## Surface energy and mean nearest-neighbour distance for films with (110) faces

This table gives the surface energy and mean nearest-neighbour distance of 18 films with (110) faces. Every value was computed with PET-OMat-S using UPET.

```
crystal	crystal structure	film	surface energy (J/m²)	mean nearest-neighbour distance (Å)
Al4In(110)	I4/mmm	4.2 Å	0.706	2.92
Cs2CaZnBr6(110)	Fm-3m	15.7 Å	0.163	2.84
Ta8Co(110)	I4/mmm	20.3 Å	2.437	2.77
TiTaRu2(110)	P4/mmm	6.6 Å	2.283	2.66
CuPt(110)	P4/mmm	7.8 Å	1.749	2.64
AlRu(110)	CsCl type	6.3 Å	2.110	2.58
WMoSi4(110)	P4/mmm	6.8 Å	2.044	2.56
NiRu3(110)	Pmmm	6.5 Å	2.270	2.56
Al3Ni2Au3(110)	P4mm	9.2 Å	0.782	2.56
HfTiSi4(110)	F222	8.4 Å	1.940	2.54
Ni3Pt(110)	P4/mmm	7.4 Å	2.171	2.45
MnGaCo2(110)	Heusler	6.0 Å	2.130	2.43
Mn3Si(110)	Fm-3m	6.0 Å	2.292	2.43
Au2PbP2(110)	Cmcm	9.5 Å	0.266	2.42
Al2CoNi(110)	Pmm2	8.7 Å	1.305	2.42
BeFeNiSi(110)	F-43m	7.6 Å	2.027	2.29
Sc3AlInN5(110)	I4mm	8.9 Å	0.873	2.13
CoN(110)	zinc blende	9.0 Å	1.053	1.79
```

Al4In(110) has the largest mean nearest-neighbour distance in the table, at 2.92 Å, and CoN(110) the smallest, at 1.79 Å. In this set, knowing the surface energy of a crystal says little about its mean nearest-neighbour distance.